### Crystals of two elements: maximum atomic spin moment and degree of spin polarisation near the Fermi level

This table holds maximum atomic spin moment and degree of spin polarisation near the Fermi level for 9 crystals of two elements, each obtained from rSCAN calculations run in VASP. Before the calculations, each structure was relaxed using PBEsol.

```
crystal    structure  max. spin moment of an atom (μB)  degree of spin polarisation (%)
MoO2          rutile                               1.9                            100.0
TmAl2    cubic Laves                               1.5                             79.3
TiCo       CsCl type                               1.2                             64.6
CoSi       CsCl type                               0.9                             53.8
Mn3Fe5         Im-3m                               2.3                             46.3
FeAs       NiAs type                               1.7                             42.2
Co3Pt2         P-3m1                               2.0                             41.3
VGa3           Pm-3n                               2.5                             15.0
GdPt5         P6/mmm                               6.8                              3.1
```

Of all entries, MoO2 reaches the highest degree of spin polarisation near the Fermi level (100.0 %), while GdPt5 has the lowest (3.1 %). As a rule, the entries with larger maximum atomic spin moments show lower degrees of spin polarisation near the Fermi level. The trend breaks for MoO2 and CoSi. Although the maximum atomic spin moment of MoO2 is larger, at 1.9 μB against 0.9 μB, its degree of spin polarisation near the Fermi level of 100.0 % is higher than the 53.8 % of CoSi.